Band gap and formation energy for a set of crystals that contain selenium

For 18 crystals that contain selenium, the band gap and formation energy given here were calculated with r2SCAN, using VASP 6.6.1. Unlike the other columns, the mean atomic mass comes from the formula alone and not from the calculations.

| crystal | structure | mean atomic mass (u) | band gap (eV) | formation energy (eV/atom) |
|---|---|---|---|---|
| Ge4Se3S | Pmmm | 69.9 | 0.00 | −0.134 |
| PtGeSb2TeSe4 | Cm | 106.1 | 0.00 | −0.125 |
| GaSe | I4/mmm | 74.3 | 0.00 | −0.428 |
| TaSe4 | P4/mcc | 99.4 | 0.00 | −0.550 |
| Co4Se5S3 | R3 | 60.6 | 0.00 | −0.291 |
| Ba2AlOsSe6 | Fm-3m | 96.6 | 0.00 | −0.943 |
| NiSe | R3m | 68.8 | 0.00 | −0.343 |
| NiSe | rock salt | 68.8 | 0.00 | −0.197 |
| PbSe2 | Pbcn | 121.7 | 0.29 | −0.345 |
| ZnCu2SnSeS3 | C2 | 60.8 | 0.41 | −0.553 |
| CaWSe4 | I4_1/a | 90.0 | 0.66 | −0.827 |
| RbSe3Br | R3m | 80.5 | 1.20 | −0.485 |
| Sc2AgAsSe2 | I-4m2 | 71.8 | 1.28 | −1.131 |
| CdPbSeS | P6_3mc | 107.7 | 1.42 | −0.628 |
| Bi2Se2ICl | Pmn2_1 | 123.0 | 1.79 | −0.649 |
| Zn4Se3S | Cc | 66.3 | 2.00 | −0.874 |
| Mg3Te2Se | Imm2 | 67.8 | 2.77 | −1.183 |
| Mg3CdSeS3 | R3m | 45.1 | 2.94 | −1.397 |

In general, the formation energy tends to be lower where the band gap is larger, though not in every case. Not every pair follows the pattern. For RbSe3Br and Ba2AlOsSe6, the band gaps are 1.20 eV and 0.00 eV, so RbSe3Br has the larger band gap, yet the formation energies are −0.485 eV/atom and −0.943 eV/atom, and the formation energy of RbSe3Br is the higher one.